Table of Young's modulus, formation energy and bulk modulus for crystals of space group Pmm2 that contain platinum

The table gives calculated values for 9 crystals of space group Pmm2 that contain platinum. It shows the Young's modulus, formation energy and bulk modulus. We used PET-OMat-S in UPET for all of them. Not all of these crystals may be possible to make. Calculations like these cannot tell. Some exist only on paper.

```
crystal	Young's modulus (GPa)	formation energy (eV/atom)	bulk modulus (GPa)
CoNiPtRu	277.30	0.0456	204.5
MnNi4PdPt2	196.52	-0.1206	168.7
Ni4PtSi2Ge	122.69	-0.3065	163.2
Ni2PtSi2Ge	128.99	-0.3498	155.1
NiPtSiGe	123.36	-0.3345	149.2
MnCoPdPt	186.17	-0.1485	143.2
Fe2Ni3PdPt2	210.27	-0.1460	114.2
FeCoPt2	229.65	-0.1702	89.8
Fe2CoPt2Ir3	253.59	-0.0608	86.9
```

The formation energy and the Young's modulus tend to rise together. A crystal with a higher formation energy usually has a higher Young's modulus too. MnNi4PdPt2 does not fit the trend when compared with FeCoPt2. It has the higher formation energy of the two (-0.1206 eV/atom and -0.1702 eV/atom). However, its Young's modulus is lower (196.52 GPa and 229.65 GPa). 3 crystals in the table contain germanium. Their mean formation energy is -0.3303 eV/atom. The other crystals have a mean formation energy of -0.1001 eV/atom. In the table, the formation energy ranges from -0.3498 eV/atom for Ni2PtSi2Ge to 0.0456 eV/atom for CoNiPtRu. So CoNiPtRu has the highest formation energy and Ni2PtSi2Ge the lowest formation energy.